# Calculated density and mean nearest-neighbour distance of crystals that contain silicon

The table below gives calculated density and mean nearest-neighbour distance for 7 crystals that contain silicon, obtained with WC as implemented in SIESTA. Mean atomic mass depends only on the formula, so it is listed as given rather than computed.

```
crystal      structure  density (g/cm³)  mean nearest-neighbour distance (Å)  mean atomic mass (u)
Ni2SiGe           Pmm2            7.435                                 2.36                 54.53
TiNiSi            Pnma            5.783                                 2.38                 44.88
Co4RuSi10         C2/m            5.249                                 2.29                 41.18
NaGaSi          P4/nmm            3.200                                 2.77                 40.27
ZnSiP2           I-42d            3.386                                 2.29                 38.85
ZrTiSi2N4O2         P1            3.266                                 1.72                 28.33
SiO2            P6_322            2.147                                 1.62                 20.03
```

Of the crystals listed, SiO2 has the smallest mean nearest-neighbour distance (1.62 Å) and NaGaSi the largest (2.77 Å). On the whole, mean atomic mass and mean nearest-neighbour distance rise together: where the mean atomic mass is higher, the mean nearest-neighbour distance tends to be larger as well. Ni2SiGe and NaGaSi go against this tendency. The mean atomic mass of Ni2SiGe is higher (54.53 u compared with 40.27 u), but its mean nearest-neighbour distance, at 2.36 Å, is smaller than the 2.77 Å of NaGaSi.